# Results for films with (100) faces: work function and density of states near the Fermi level

This table summarises the work function and density of states near the Fermi level of 10 films with (100) faces. Each value comes from a PBEsol calculation run in CP2K. These calculations start from structures that had already been relaxed with PBE.

```
crystal       crystal structure    film  work function (eV)  DOS within 0.2 eV of the Fermi level (states/eV per atom)
NbMo(100)                  Cmmm   6.5 Å                3.58                                                      1.857
IrO2(100)                rutile  11.4 Å                6.20                                                      0.808
TiNiSi2(100)             Pmn2_1   7.6 Å                4.46                                                      0.471
Hf2CN(100)                 C2/m   4.9 Å                3.52                                                      0.447
TiW2(100)                  Fmmm   9.5 Å                4.12                                                      1.180
TaMoN(100)               P4/nmm   6.2 Å                3.95                                                      0.700
IrMo(100)                  Pmma  11.1 Å                5.00                                                      0.870
GaNi2As(100)             Pmn2_1   6.9 Å                4.74                                                      0.547
Ti3MoN2(100)               Imm2   8.3 Å                3.47                                                      0.751
Pt3W(100)                I4/mmm   5.9 Å                5.42                                                      1.010
```

No clear trend links the work function to the density of states near the Fermi level across this set. Of the crystals listed, IrO2(100) has the largest work function (6.20 eV) and Ti3MoN2(100) the smallest (3.47 eV).